**A table of formation energy, band gap and volume per atom for crystals of space group Imm2 that contain boron**

Take 9 crystals of space group Imm2 that contain boron. Their formation energy, band gap and volume per atom were worked out with PBE in VASP 6.6.1, and that is what the table shows. The mean atomic mass column is different from the others, since it comes straight from the formula rather than from any calculation.

\begin{tabular}{lrrrr}
\hline
crystal & formation energy (eV/atom) & band gap (eV) & volume per atom (Å³) & mean atomic mass (u) \\
\hline
GaIn2B2Sb5 & 0.2219 & 0.000 & 26.9 & 93 \\
AlB4As5 & 0.0088 & 0.535 & 15.7 & 44 \\
AlB3As2N2 & -0.0110 & 0.000 & 16.3 & 30 \\
Al2BAs2P & -0.2344 & 0.562 & 19.1 & 41 \\
AlB3P2N2 & -0.2702 & 1.027 & 14.4 & 19 \\
Fe3CoB4 & -0.3756 & 0.000 & 8.0 & 34 \\
B3PN2 & -0.5070 & 0.722 & 7.8 & 15 \\
Al2B3PN4 & -0.7541 & 0.949 & 8.9 & 17 \\
AlB2N3 & -1.0465 & 3.069 & 7.4 & 15 \\
\hline
\end{tabular}

Looking across the table, a larger band gap tends to come with a lower mean atomic mass. An exception is AlB4As5: its band gap is larger than that of AlB3As2N2 (0.535 eV against 0.000 eV), yet its mean atomic mass is higher (44 u against 30 u). The 5 crystals that contain nitrogen have a mean band gap of 1.153 eV, while the others average 0.274 eV.

Usually the band gaps that PBE gives are smaller than the measured gaps. Usually PBE puts volumes slightly above the measured values, so densities end up slightly below them.